**Results for crystals of three elements: density, isotopically pure lattice thermal conductivity at 300 K and volume per atom**

The table below covers 7 crystals of three elements. Its columns give the density, isotopically pure lattice thermal conductivity at 300 K and volume per atom. None of these values was measured. They come from PET-OMAD-S+D3(BJ) calculations in UPET 0.3.1. Unlike the other columns, the mean atomic mass depends only on the formula.

```
crystal           density (g/cm³)  lattice thermal conductivity at 300 K, single isotopes (W/(m K))  mean atomic mass (u)  volume per atom (Å³)
Mg2SiO4 (spinel)              3.6                                                                38                    20                   9.3
Mg4Se3S (Pm-3m)               4.1                                                                12                    46                  18.7
Al2BAs3 (I-4m2)               4.2                                                                40                    48                  19.1
TiGeO4 (I-4m2)                4.7                                                                19                    31                  10.9
MgZnTe2 (P6_3mc)              4.9                                                                 6                    86                  29.4
InAlSb2 (P-4m2)               5.2                                                                11                    96                  30.6
ZnCd2Se3 (I-4m2)              5.8                                                                 5                    88                  25.3
```

In most cases a higher mean atomic mass goes with a larger volume per atom. Take ZnCd2Se3 and MgZnTe2. The mean atomic mass of ZnCd2Se3 is higher, 88 u against 86 u. But its volume per atom is smaller, 25.3 Å³ against 29.4 Å³. The largest volume per atom belongs to InAlSb2 (30.6 Å³). The smallest volume per atom belongs to Mg2SiO4 (9.3 Å³).